### Computed band gap and density for crystals that contain barium

The table that follows gathers 13 crystals that contain barium together with their band gap and density. The values are not measured but calculated, with PBEsol as implemented in GPAW.

| crystal | structure | band gap (eV) | density (g/cm³) |
|---|---|---|---|
| BaHf2PbO6 | P4/mmm | 3.388 | 9.29 |
| BaLaAl2Si2 | P6/mmm | 0.000 | 4.25 |
| BaAuSi2Ge | I4mm | 0.000 | 7.32 |
| BaZrPt4 | F-43m | 0.000 | 14.83 |
| BaCaZr2O6 | Imm2 | 3.703 | 5.51 |
| BaTiS3 | cubic perovskite | 0.000 | 4.32 |
| BaSrHgAs2 | P3m1 | 0.000 | 6.38 |
| BaTe2O6 | Cmcm | 1.932 | 6.20 |
| BaSrAg4O4 | I-4m2 | 1.597 | 6.90 |
| Ba4Te3Se | Pm-3m | 1.473 | 5.18 |
| Ba2SrCaTi4O12 | I4/mmm | 1.814 | 5.38 |
| Ba2Cl3F | Pmc2_1 | 4.914 | 4.34 |
| BaLiH3 | cubic perovskite | 2.038 | 3.95 |

I have separated the 5 crystals that contain oxygen from the rest. Their mean band gap is 2.487 eV, against 1.053 eV for the others. I have looked for a pattern linking band gap and density in these data and found none that is clear.